Progress table: shear modulus, Poisson's ratio, transverse speed of sound and longitudinal speed of sound of crystals that contain rhodium

I have now computed shear modulus, Poisson's ratio, transverse speed of sound and longitudinal speed of sound for 13 crystals that contain rhodium with PBEsol, running VASP 6.6.1, and the results are collected in the following table.

| crystal | shear modulus (GPa) | Poisson's ratio | transverse speed of sound (km/s) | longitudinal speed of sound (km/s) |
|---|---|---|---|---|
| Al3Rh2Ru (P-3m1) | 127.2 | 0.26 | 3.938 | 6.87 |
| Rh2O3 (R-3c) | 106.1 | 0.32 | 3.621 | 7.02 |
| NiRh2 (P-3m1) | 141.1 | 0.28 | 3.486 | 6.26 |
| Al4RhIr3 (Im-3m) | 116.7 | 0.29 | 3.084 | 5.68 |
| YRh3C (Pm-3m) | 88.4 | 0.32 | 3.016 | 5.91 |
| TiRhAs (half-Heusler) | 60.0 | 0.34 | 2.812 | 5.78 |
| BaRh2P2 (I4/mmm) | 53.5 | 0.27 | 2.760 | 4.89 |
| LaRh3B (Pm-3m) | 71.9 | 0.33 | 2.668 | 5.29 |
| PtRhSi (half-Heusler) | 85.6 | 0.34 | 2.635 | 5.33 |
| Al3Rh (P-6m2) | 33.3 | 0.36 | 2.569 | 5.56 |
| InCu3Rh2O6 (C2/m) | 40.1 | 0.39 | 2.415 | 5.64 |
| Sc4Ag3Rh (Im-3m) | 38.7 | 0.34 | 2.383 | 4.80 |
| Sc4AgRh3 (Im-3m) | 34.7 | 0.38 | 2.176 | 5.00 |

I see a general tendency for a higher longitudinal speed of sound to go with a higher transverse speed of sound. The trend does not hold for InCu3Rh2O6 and BaRh2P2. Although the longitudinal speed of sound of InCu3Rh2O6 is higher (5.64 km/s compared with 4.89 km/s), its transverse speed of sound of 2.415 km/s is lower than the 2.760 km/s of BaRh2P2. Of the crystals in the table, Rh2O3 has the highest longitudinal speed of sound (7.02 km/s) and Sc4Ag3Rh the lowest longitudinal speed of sound (4.80 km/s).